For 13 point defects in crystals that contain lithium, the change in volume per atom and distance to the site's neighbours were calculated with PBEsol, using Quantum ESPRESSO 7.5, and the results are collected in the following table.

```
crystal	crystal structure	defect	change in volume (%)	mean distance to neighbours (Å)
Li8SnO6	R-3	12.5% Pb	22.52	2.33
LiCl	rock salt	Pb-doped, cell of 32 atoms	8.83	2.89
LiC6	P6/mmm	8.33% B	4.63	1.50
LiAl2AgPd4	R-3m	25% Cd	2.75	2.87
BaLiF3	cubic perovskite	Mg-doped, cell of 40 atoms	2.05	1.96
LiHg3	P6_3/mmc	25% Mg, +1.2% biaxial strain in the (0001) plane	1.12	3.08
Li2ZrMoO6	R3	Ta-doped, cell of 40 atoms	0.49	1.99
Li2HfMoO6	R3	W-doped, cell of 40 atoms	0.14	1.93
LiPd7	Fm-3m	Cu-doped, cell of 32 atoms	-0.02	2.71
LiNbO2	P6_3/mmc	12.5% Ti	-0.65	2.08
Li	bcc	Ag-doped, cell of 54 atoms	-1.86	2.80
Li2MgSi	P-43m	Pt-doped, cell of 32 atoms	-1.87	2.57
LiAuO2	C2/c	25% Co	-4.84	1.81
```

Within this set, the largest distance to the site's neighbours belongs to LiHg3 with 25% Mg (3.08 Å), while the smallest distance to the site's neighbours is found for LiC6 with 8.33% B (1.50 Å). In these data, knowledge of the change in volume per atom gives little indication of the distance to the site's neighbours.